Below are 6 crystals of space group P-42m that contain sulfur. The columns give their Young's modulus, longitudinal speed of sound, bulk modulus and lattice parameter a. These values come from PBEsol calculations in GPAW 26.7.0.

| crystal | Young's modulus (GPa) | longitudinal speed of sound (km/s) | bulk modulus (GPa) | a (Å) |
|---|---|---|---|---|
| ZnIn2S4 | 58.5 | 4.14 | 43 | 5.517 |
| Li2VCuS4 | 22.3 | 3.62 | 18 | 5.935 |
| Cd4Te2SeS | 41.0 | 3.49 | 49 | 6.217 |
| Hg4TeSe2S | 36.7 | 2.94 | 50 | 6.186 |
| Cd4TeSe2S | 42.3 | 3.60 | 52 | 6.107 |
| Ga5CuS8 | 73.6 | 4.77 | 49 | 5.193 |

Crystals with a larger lattice parameter a mostly have a lower longitudinal speed of sound. This is a tendency, not a strict rule. An exception: Cd4Te2SeS has a lattice parameter a of 6.217 Å, above the 6.186 Å of Hg4TeSe2S. Its longitudinal speed of sound, 3.49 km/s, is higher than the 2.94 km/s of Hg4TeSe2S. Cd4Te2SeS has the largest lattice parameter a in the table, at 6.217 Å. Ga5CuS8 has the smallest, at 5.193 Å. The 3 crystals that contain tellurium have a mean lattice parameter a of 6.170 Å. The remaining crystals average 5.548 Å.